Below, the table shows the mean nearest-neighbour distance and density of 12 crystals of space group P3m1, as we calculate them with PBEsol in Quantum ESPRESSO. The column for mean atomic mass needs no calculation, since the formula alone determines it.

\begin{tabular}{lrrr}
\hline
crystal & mean atomic mass (u) & mean nearest-neighbour distance (Å) & density (g/cm³) \\
\hline
Zn3CdSe2S2 & 66.33 & 2.392 & 5.0 \\
TaWCN & 97.70 & 2.197 & 15.4 \\
AlGa3Sb2P2 & 67.70 & 2.454 & 4.7 \\
B3AsPN & 25.39 & 1.800 & 4.1 \\
Pt7Si2Ge2 & 142.45 & 2.445 & 14.8 \\
Hf2WSiO8 & 58.07 & 1.777 & 3.8 \\
Al2GaSb2As & 73.69 & 2.558 & 4.5 \\
ScAl2Ga3N6 & 32.68 & 1.935 & 4.7 \\
MgPbSe2 & 97.36 & 2.659 & 5.1 \\
Ni3PtTe3Se & 104.12 & 2.596 & 9.6 \\
Si7GeSnC7 & 29.50 & 1.929 & 4.1 \\
Zn2CdHg3O6 & 78.41 & 2.064 & 8.7 \\
\hline
\end{tabular}

Crystals with a larger mean nearest-neighbour distance tend to have a higher mean atomic mass as well. Compared with TaWCN, AlGa3Sb2P2 goes against the trend. It has a larger mean nearest-neighbour distance, 2.454 Å instead of 2.197 Å, and still its mean atomic mass of 67.70 u is lower than the 97.70 u of TaWCN. We find a further exception in MgPbSe2 and Pt7Si2Ge2. Although MgPbSe2 has the larger mean nearest-neighbour distance (2.659 Å for MgPbSe2, 2.445 Å for Pt7Si2Ge2), its mean atomic mass of 97.36 u is lower than the 142.45 u of Pt7Si2Ge2. The mean nearest-neighbour distance is almost the same for AlGa3Sb2P2 (2.454 Å) and Pt7Si2Ge2 (2.445 Å). Their mean atomic masses, 67.70 u and 142.45 u, are clearly different.

Whether all of these crystals can be made is a question these calculations do not answer, and some of them exist only on paper.